## Lattice parameter a and effective electron mass for crystals of space group I-42m that contain nitrogen: calculated values

Here we have 7 crystals of space group I-42m that contain nitrogen. Their lattice parameter a and effective electron mass were computed with PBE, using VASP.

```
crystal       a (Å)  electron mass (mₑ)
AlIn2BN4     4.4693               0.137
Al4As3N      5.4058               0.155
ScAlIn2N4    4.8827               0.230
AlGaIn2N4    4.7358               0.098
K2Li2HfTiN4  5.1766               0.727
GaAl3N4      4.4378               0.304
YAlIn2N4     5.0302               0.190
```

The lattice parameter a and the effective electron mass appear to vary independently across this table. Taking the 4 crystals that contain indium on their own gives a mean effective electron mass of 0.164 mₑ, against 0.395 mₑ for the others.